**Elastic constant C33, shear modulus and bulk modulus for a set of crystals that contain carbon**

We calculated the elastic constant C33, shear modulus and bulk modulus of 15 crystals that contain carbon with LDA, using the unnamed code. The results are given in the table. The mean atomic mass follows directly from the formula and was not calculated.

```
crystal    structure  mean atomic mass (u)  C33 (GPa)  shear modulus (GPa)  bulk modulus (GPa)
CO2         P4_12_12                 14.67      230.6                  147               145.2
CaHfNi2C2      P-4m2                 60.00      214.0                   63               146.5
WMo2C3         P-6m2                 68.63      953.8                  277               399.4
Cs2PdC2        P-3m1                 79.25      252.3                   14                38.3
Zr5Si2C3        R-3m                 54.83      312.3                  120               178.5
K2PdC2         P-3m1                 41.73      313.8                   18                43.7
TaNbC2         P-6m2                 74.47      784.4                  129               310.5
TaGeC2        P6_3mc                 69.40      352.3                   90               188.3
TiTaNbC3        P3m1                 59.63      567.8                  226               321.9
ZnCo6GeC2     P4/mmm                 51.56      480.9                  108               272.5
MoSiC2        P6_3mc                 37.01      472.2                  106               232.2
Si11C             R3                 26.75      249.6                   70               105.8
ZnCr6GeC2     P4/mmm                 47.40      521.8                  106               262.0
TiSiC2          P3m1                 24.99      379.7                   78               199.5
Na2PdC2        P-3m1                 35.28      418.1                   23                55.1
```

At 953.8 GPa, the elastic constant C33 of WMo2C3 is the highest in the set. The elastic constant C33 of CaHfNi2C2 is the lowest, at 214.0 GPa. There is a tendency for the bulk modulus to increase with the elastic constant C33. The tendency does not hold for K2PdC2 and CaHfNi2C2. Although the elastic constant C33 of K2PdC2 is higher (313.8 GPa against 214.0 GPa), its bulk modulus is lower (43.7 GPa against 146.5 GPa).

Whether every crystal here can be made is not shown by calculations of this kind. Some of them exist only on paper.